The table below covers 7 crystals of space group I4mm. Its columns give the formation energy and mean nearest-neighbour distance. None of these values was measured. They come from LDA calculations in CP2K.

\begin{tabular}{lrr}
\hline
crystal & formation energy (eV/atom) & mean nearest-neighbour distance (Å) \\
\hline
Sn3PbO4 & -1.36 & 2.2106 \\
YScAlN3 & -1.83 & 2.0435 \\
InCuBi & 0.20 & 2.8352 \\
LaMgScO4 & -3.20 & 1.9640 \\
LaScZnO4 & -2.82 & 1.9591 \\
ZrTiAl6 & -0.49 & 2.7385 \\
SnPb4Te2S3 & -0.42 & 2.8631 \\
\hline
\end{tabular}

SnPb4Te2S3 has the largest mean nearest-neighbour distance in the table, at 2.8631 Å. LaScZnO4 has the smallest mean nearest-neighbour distance, at 1.9591 Å. Crystals with a larger mean nearest-neighbour distance tend to have a higher formation energy as well. Take LaMgScO4 and LaScZnO4. The mean nearest-neighbour distance of LaMgScO4 is larger, 1.9640 Å against 1.9591 Å. But its formation energy is lower, −3.20 eV/atom against −2.82 eV/atom.

One caution: whether all of these crystals can actually be made is not something these calculations show. Some exist only on paper.